**Table of formation energy, shear modulus, maximum zone-centre phonon frequency without LO shift and minimum optical phonon frequency for crystals that contain niobium**

Using UPET 0.3.1, I obtained the formation energy, shear modulus, maximum zone-centre phonon frequency without LO shift and minimum optical phonon frequency of 18 crystals that contain niobium at the PET-MAD-S 1.6 level. These calculated values are listed in the table.

```json
[
  {"crystal": "Nb3AgPtW3 (Pmmm)", "formation energy (eV/atom)": 0.082, "shear modulus (GPa)": 66.94, "max. phonon at Γ, no LO shift (cm⁻¹)": 231, "min. optical phonon at Γ (cm⁻¹)": 52.51},
  {"crystal": "Nb6AsP5 (Cm)", "formation energy (eV/atom)": -1.052, "shear modulus (GPa)": 97.25, "max. phonon at Γ, no LO shift (cm⁻¹)": 376, "min. optical phonon at Γ (cm⁻¹)": 121.08},
  {"crystal": "TaNb2Ru9 (P4/mmm)", "formation energy (eV/atom)": -0.159, "shear modulus (GPa)": 86.31, "max. phonon at Γ, no LO shift (cm⁻¹)": 213, "min. optical phonon at Γ (cm⁻¹)": 82.03},
  {"crystal": "Nb5C2N3 (R-3m)", "formation energy (eV/atom)": -0.986, "shear modulus (GPa)": 97.71, "max. phonon at Γ, no LO shift (cm⁻¹)": 610, "min. optical phonon at Γ (cm⁻¹)": 83.64},
  {"crystal": "TaNb3Bi4 (Pmm2)", "formation energy (eV/atom)": 0.269, "shear modulus (GPa)": 63.60, "max. phonon at Γ, no LO shift (cm⁻¹)": 228, "min. optical phonon at Γ (cm⁻¹)": 41.77},
  {"crystal": "TiNbGe4 (F222)", "formation energy (eV/atom)": -0.375, "shear modulus (GPa)": 91.46, "max. phonon at Γ, no LO shift (cm⁻¹)": 285, "min. optical phonon at Γ (cm⁻¹)": 97.79},
  {"crystal": "Nb4CN3 (Cmmm)", "formation energy (eV/atom)": -1.084, "shear modulus (GPa)": 117.86, "max. phonon at Γ, no LO shift (cm⁻¹)": 718, "min. optical phonon at Γ (cm⁻¹)": 79.71},
  {"crystal": "TaNb3Bi2As2 (Cm)", "formation energy (eV/atom)": -0.221, "shear modulus (GPa)": 78.29, "max. phonon at Γ, no LO shift (cm⁻¹)": 266, "min. optical phonon at Γ (cm⁻¹)": 83.52},
  {"crystal": "Nb3WSi2 (C2)", "formation energy (eV/atom)": -0.511, "shear modulus (GPa)": 114.11, "max. phonon at Γ, no LO shift (cm⁻¹)": 424, "min. optical phonon at Γ (cm⁻¹)": 106.94},
  {"crystal": "Ta3NbC4 (Cmmm)", "formation energy (eV/atom)": -0.728, "shear modulus (GPa)": 136.10, "max. phonon at Γ, no LO shift (cm⁻¹)": 633, "min. optical phonon at Γ (cm⁻¹)": -28.48},
  {"crystal": "TaNb2CN2 (P3m1)", "formation energy (eV/atom)": -1.077, "shear modulus (GPa)": 184.98, "max. phonon at Γ, no LO shift (cm⁻¹)": 710, "min. optical phonon at Γ (cm⁻¹)": 120.21},
  {"crystal": "Ta2NbSi6 (C222)", "formation energy (eV/atom)": -0.486, "shear modulus (GPa)": 139.78, "max. phonon at Γ, no LO shift (cm⁻¹)": 391, "min. optical phonon at Γ (cm⁻¹)": 128.57},
  {"crystal": "TiNb5W2C4 (Pm)", "formation energy (eV/atom)": -0.525, "shear modulus (GPa)": 108.62, "max. phonon at Γ, no LO shift (cm⁻¹)": 648, "min. optical phonon at Γ (cm⁻¹)": 92.90},
  {"crystal": "ZrTa2Nb3N6 (Cm)", "formation energy (eV/atom)": -1.429, "shear modulus (GPa)": 180.11, "max. phonon at Γ, no LO shift (cm⁻¹)": 680, "min. optical phonon at Γ (cm⁻¹)": 133.13},
  {"crystal": "Ca4ScNbSe8 (C2/m)", "formation energy (eV/atom)": -1.659, "shear modulus (GPa)": 19.04, "max. phonon at Γ, no LO shift (cm⁻¹)": 306, "min. optical phonon at Γ (cm⁻¹)": -158.95},
  {"crystal": "NbW2CN2 (P-6m2)", "formation energy (eV/atom)": -0.609, "shear modulus (GPa)": 168.57, "max. phonon at Γ, no LO shift (cm⁻¹)": 549, "min. optical phonon at Γ (cm⁻¹)": 119.68},
  {"crystal": "TaNbBiAs (Cm)", "formation energy (eV/atom)": -0.155, "shear modulus (GPa)": 78.99, "max. phonon at Γ, no LO shift (cm⁻¹)": 266, "min. optical phonon at Γ (cm⁻¹)": 79.45},
  {"crystal": "Nb3AsP2 (Cm)", "formation energy (eV/atom)": -1.003, "shear modulus (GPa)": 97.33, "max. phonon at Γ, no LO shift (cm⁻¹)": 376, "min. optical phonon at Γ (cm⁻¹)": 118.44}
]
```

The shear modulus and the maximum zone-centre phonon frequency without LO shift broadly go together in this table. A higher shear modulus usually comes with a higher maximum zone-centre phonon frequency without LO shift. I find a departure from this tendency in TaNb2Ru9 and Ca4ScNbSe8. The shear modulus is 86.31 GPa for TaNb2Ru9 and 19.04 GPa for Ca4ScNbSe8, so it is higher for TaNb2Ru9, yet the maximum zone-centre phonon frequency without LO shift of TaNb2Ru9, 213 cm⁻¹, is lower than the 306 cm⁻¹ of Ca4ScNbSe8. Splitting the table, the 6 crystals that contain carbon average 645 cm⁻¹ in maximum zone-centre phonon frequency without LO shift, while the others average 337 cm⁻¹. With shear moduli of 97.71 GPa and 97.33 GPa, Nb5C2N3 and Nb3AsP2 are almost alike in this respect. Their maximum zone-centre phonon frequencies without LO shift, however, are distinctly different: 610 cm⁻¹ and 376 cm⁻¹. Of the crystals in the table, Nb4CN3 has the highest maximum zone-centre phonon frequency without LO shift, 718 cm⁻¹, and TaNb2Ru9 has the lowest, 213 cm⁻¹. I follow the usual convention of reporting imaginary phonon frequencies as negative values. A structure with such a frequency is not stable in this form.